### Computed outward shift of the neighbours and density of states near the Fermi level of selected point defects in crystals that contain tungsten

For this report I calculated the outward shift of the neighbours and density of states near the Fermi level of 7 point defects in crystals that contain tungsten, using PBE+D3(BJ) in VASP 6.6.1, and the results are gathered in the table below.

```
crystal,crystal structure,defect,mean outward shift of neighbours (Å),DOS within 0.4 eV of the Fermi level (states/eV per atom)
Nb2W2Se5S3,P3m1,"Nb vacancy (next to 6 Se), cell of 35 atoms",-0.09,0.35
NbW3Se4S4,P3m1,"Se vacancy (site 1 of 4), cell of 35 atoms",0.01,0.22
TaW2MoSe8,Pmm2,"W vacancy (site 1 of 2), cell of 23 atoms",0.02,0.27
NbW3S8,Pmm2,"W vacancy (site 3 of 3), cell of 23 atoms",0.02,0.56
Ta2W2SeS7,P3m1,"Se-on-S antisite (site 3 of 7), cell of 36 atoms",0.04,0.32
ZrWMo2S8,Pmm2,"Mo vacancy (site 1 of 2), cell of 23 atoms",0.10,0.21
WMoTe4,P2_1/m,"Te vacancy (site 2 of 4), cell of 23 atoms",0.11,0.39
```

For these crystals, the outward shift of the neighbours and the density of states near the Fermi level seem to vary independently of each other. Taking the 3 crystals that contain niobium on their own gives a mean outward shift of the neighbours of -0.02 Å, while the rest of the table averages 0.07 Å.